Table of formation energy, density and mean nearest-neighbour distance, crystals of four elements

Calculated values of formation energy, density and mean nearest-neighbour distance follow for 15 crystals of four elements. Method: PBE. Program: VASP. The mean atomic mass is not a calculated result. It follows from the formula.

| crystal | structure | formation energy (eV/atom) | density (g/cm³) | mean nearest-neighbour distance (Å) | mean atomic mass (u) |
|---|---|---|---|---|---|
| Na2CoSiO4 | C2/m | -1.76 | 4.1 | 1.9852 | 24.6 |
| Ca4NbBiS8 | C2/m | -1.26 | 3.3 | 2.5740 | 51.3 |
| Mg2Cd3SeS4 | R3m | -0.92 | 3.8 | 2.5191 | 59.3 |
| TaNb3C2N2 | Pmm2 | -0.85 | 9.7 | 2.2173 | 64.0 |
| HfTiCo2Si2 | P2_1/m | -0.83 | 8.1 | 2.4174 | 66.7 |
| SrCu2SnSe4 | Ama2 | -0.71 | 5.2 | 2.5744 | 81.2 |
| Zr2NbNiSi4 | Pm | -0.59 | 5.8 | 2.4913 | 55.8 |
| TiCoNiSi6 | P3m1 | -0.38 | 4.3 | 2.3359 | 37.1 |
| Y4MgScRh2 | R-3m | -0.29 | 5.6 | 3.0498 | 78.8 |
| CoNi2WSi8 | P4mm | -0.26 | 5.9 | 2.3386 | 48.7 |
| Ga3InSb2As2 | Cmm2 | -0.19 | 5.3 | 2.5951 | 89.7 |
| VW2Si3Ge3 | Cm | -0.16 | 9.3 | 2.6150 | 80.1 |
| TaNb4W8Mo | Amm2 | -0.07 | 15.0 | 2.7530 | 151.4 |
| Mg3In3SiGe | Pm | 0.03 | 4.6 | 2.8025 | 64.8 |
| Si5GeSn2C4 | Pm | 0.61 | 4.5 | 1.9889 | 41.5 |

Sorting by mean nearest-neighbour distance roughly sorts by mean atomic mass too. A larger mean nearest-neighbour distance mostly means a higher mean atomic mass. Compare Mg3In3SiGe and SrCu2SnSe4. Mean nearest-neighbour distance: 2.8025 Å and 2.5744 Å. Mean atomic mass: 64.8 u and 81.2 u. So Mg3In3SiGe has the larger mean nearest-neighbour distance but the lower mean atomic mass. Compare also Ca4NbBiS8 with TaNb3C2N2. The mean nearest-neighbour distance is larger for Ca4NbBiS8 (2.5740 Å) than for TaNb3C2N2 (2.2173 Å). The mean atomic mass does not follow. It is lower for Ca4NbBiS8 (51.3 u) than for TaNb3C2N2 (64.0 u).

Measured volumes are usually slightly smaller than those from PBE. The calculated densities are then slightly too low. Some of these crystals exist only on paper. Calculations like these do not show which ones can be made.